## Mean nearest-neighbour distance and band gap of sheets that contain sulfur

This table gives calculated values of the mean nearest-neighbour distance and band gap for 11 sheets that contain sulfur. The calculations used r2SCAN+D3(BJ) as implemented in the unnamed plane-wave code.

| crystal | form | mean nearest-neighbour distance (Å) | band gap (eV) |
|---|---|---|---|
| As2Te2S | parallel, Te over Te | 2.7508 | 1.0 |
| Hf2Te3S | 3 layers | 2.6982 | 0.0 |
| Hf3Se5S | 3 layers | 2.6212 | 0.9 |
| Hf3TaSe6S2 | 2 layers | 2.5821 | 0.0 |
| TiSn3SeS7 | 2 layers | 2.5002 | 0.8 |
| Pt2SnSe3S3 | single layer | 2.4997 | 0.7 |
| NbS2 | single layer | 2.4758 | 0.0 |
| Ta3NbS8 | single layer | 2.4666 | 0.0 |
| TiSeS | 3 layers | 2.4565 | 0.0 |
| SiS2 | turned 180°, S over S | 2.3016 | 1.7 |
| GeSnS4 | 2 layers | 2.2597 | 1.6 |

In this table, the band gap and the mean nearest-neighbour distance show no clear relation to each other. A mean band gap of 1.0 eV is found for the 3 crystals that contain tin, against 0.5 eV for all other entries.